# Computed band gaps, crystals of space group R-3m

The data set covers 7 crystals of space group R-3m. Their band gaps are computed values, from revPBE calculations run in GPAW 26.7.0. All structures were relaxed with PBEsol in an earlier step, and were not relaxed again for these calculations. Mean atomic masses are included for reference and are derived from the formulae, not from the calculations.

| crystal | mean atomic mass (u) | band gap (eV) |
|---|---|---|
| InAu | 156 | 0.00 |
| CdPbS2 | 96 | 0.86 |
| InAg | 111 | 0.00 |
| B6O | 12 | 1.90 |
| Al4InN5 | 29 | 3.01 |
| B6P | 14 | 2.49 |
| InCu | 89 | 0.00 |

In most cases, the entries with a larger band gap are those with a lower mean atomic mass. The trend does not hold for Al4InN5 and B6O. Although Al4InN5 has the larger band gap of the two (3.01 eV versus 1.90 eV), its mean atomic mass of 29 u is higher than that of B6O (12 u).